# The density and volume per atom of crystals that contain beryllium

The density and volume per atom of 8 crystals that contain beryllium are listed below. They were computed with VASP 6.6.1, using PBE. Unlike the other columns, the mean atomic mass comes from the formula alone.

```
crystal,mean atomic mass (u),density (g/cm³),volume per atom (Å³)
DyBe (Cmcm),85.8,7.27,19.6
DyBe (P4_2/ncm),85.8,6.02,23.6
ZnBeSe (P-6m2),51.1,5.14,16.5
Zn2BeTeS2 (P-6m2),55.2,3.58,25.6
Be3TeF4 (P1),28.8,2.72,17.6
Be7S (Cmmm),11.9,2.06,9.6
Be2S (I4cm),16.7,1.97,14.1
NaBe (Fd-3m),16.0,1.55,17.1
```

Of all crystals in the table, Zn2BeTeS2 has the largest volume per atom, at 25.6 Å³. The smallest volume per atom belongs to Be7S, at 9.6 Å³. In most cases, a larger volume per atom goes with a higher mean atomic mass. Zn2BeTeS2 and DyBe (Cmcm) go against this tendency. The volume per atom of Zn2BeTeS2 is larger, 25.6 Å³ against 19.6 Å³. Yet its mean atomic mass is lower, 55.2 u against 85.8 u.